For this exercise we took 14 crystals of two elements and calculated their density and band gap with PBE+D3(BJ), using the unnamed plane-wave code. The results are in the table. The mean atomic mass in the table was not a result of the calculations. It followed directly from the chemical formula.

| crystal | density (g/cm³) | band gap (eV) | mean atomic mass (u) |
|---|---|---|---|
| HfO2 (Pca2_1) | 10.4 | 4.4 | 70.2 |
| HfO2 (P2_1/m) | 10.0 | 4.9 | 70.2 |
| WSe2 (C2) | 8.7 | 1.4 | 113.9 |
| HfO2 (CdI2 type) | 8.2 | 4.5 | 70.2 |
| AgI2 (CdI2 type) | 6.5 | 0.0 | 120.6 |
| SnO (litharge) | 6.4 | 0.0 | 67.4 |
| PbI2 (2H-MoS2 type) | 6.2 | 2.0 | 153.7 |
| CdSe (wurtzite) | 5.6 | 0.6 | 95.7 |
| Sn3O4 (Pmmm) | 5.6 | 0.0 | 60.0 |
| BaF2 (fluorite) | 4.9 | 6.8 | 58.4 |
| MnF2 (CdI2 type) | 3.8 | 1.7 | 31.0 |
| CaF2 (fluorite) | 3.2 | 7.3 | 26.0 |
| SiS2 (2H-MoS2 type) | 2.9 | 0.0 | 30.7 |
| MgH2 (CdCl2 type) | 1.4 | 2.7 | 8.8 |

As a rule, a higher mean atomic mass went along with a higher density in this table. The rule was a tendency, and it had exceptions. Not all crystals followed this. Compared with HfO2 (Pca2_1), PbI2 had a higher mean atomic mass, 153.7 u against 70.2 u, and still a lower density, 6.2 g/cm³ against 10.4 g/cm³. We found that PbI2 had both the heavier atoms and the lower density. The extra room its atoms took up accounted for this: the volume per atom was 41.4 Å³, compared with 11.2 Å³ for HfO2 (Pca2_1). Dividing mean atomic mass by volume per atom gives density, so the volume difference decided the result.